## Band gaps for a set of crystals of space group R3m that contain tellurium

The table lists the band gaps of 7 crystals of space group R3m that contain tellurium, calculated with rev-vdW-DF2 in CP2K. Structures: relaxed with PBE+D3(BJ) before the calculations reported here. The formula alone fixes the mean atomic mass, so it is not a result of the calculations.

| crystal | mean atomic mass (u) | band gap (eV) |
|---|---|---|
| ScSb3Te3Se3 | 102.99 | 0.34 |
| BiSb3Te3Se3 | 119.40 | 0.26 |
| ScSbTe3 | 109.90 | 0.19 |
| Bi3SbTe3Se3 | 136.84 | 0.17 |
| GaSbTe3 | 114.86 | 0.00 |
| InSbTe3 | 123.88 | 0.00 |
| ScSbTe2Se | 100.18 | 0.00 |

The mean atomic mass gives no clear guide to the band gap here. The 4 crystals that contain selenium have a mean band gap of 0.19 eV, the others one of 0.06 eV.